## Computed maximum atomic spin moments of crystals that contain manganese

The table lists the maximum atomic spin moments of 6 crystals that contain manganese, calculated with PBE+rVV10L in VASP 6.6.1. The calculations start from structures previously relaxed with PBE. The column of mean atomic mass is determined by the formula, not by the calculations.

| crystal | structure | mean atomic mass (u) | max. spin moment of an atom (μB) |
|---|---|---|---|
| MnTe | NiAs type | 91.3 | 3.94 |
| MnTe2 | Fd-3m | 103.4 | 3.14 |
| MnSe2 | Fd-3m | 71.0 | 2.99 |
| MnS2 | Fd-3m | 39.7 | 2.88 |
| MnO2 | Fd-3m | 29.0 | 2.83 |
| MnAl9CdMo | P-6m2 | 42.2 | 1.29 |

A larger maximum atomic spin moment is, in most cases, accompanied by a higher mean atomic mass. The trend does not hold for MnTe and MnTe2. Although the maximum atomic spin moment of MnTe is larger (3.94 μB compared with 3.14 μB), its mean atomic mass is lower, at 91.3 u against 103.4 u. Along the series MnO2 2.83 μB, MnS2 2.88 μB, MnSe2 2.99 μB, MnTe2 3.14 μB, each step down the group raises the maximum atomic spin moment.